**Calculated net spin moments per atom for crystals of three elements**

The net spin moments per atom shown for the following 10 crystals of three elements were obtained by calculation, with revTPSS as the method and VASP 6.6.1 as the code. The crystal structures had been relaxed with PBE before these calculations. The mean atomic mass is not a result of the calculations. It follows directly from the formula.

```
crystal   structure  mean atomic mass (u)  net moment per atom (μB)
MnCoP         P-62m                    48                     1.025
Nb3VO8         Cmmm                    38                     0.281
K2ReBr6       Fm-3m                    83                     0.333
InFePd6      P4/mmm                   101                     0.559
MnCo4Ni3      P-4m2                    58                     1.495
FeAuPd6      P4/mmm                   111                     0.635
Ta2GaFe3   P6_3/mmc                   100                     0.790
FeNiO2       P4/mmm                    37                     1.500
Al6WMo         C2/m                    55                     0.123
MnFeSb       P4/nmm                    78                     0.000
```

Of all entries, MnFeSb shows the smallest net spin moment per atom, 0.000 μB, while FeNiO2 shows the largest, 1.500 μB. In this table, the net spin moment per atom and the mean atomic mass show no clear relation to each other.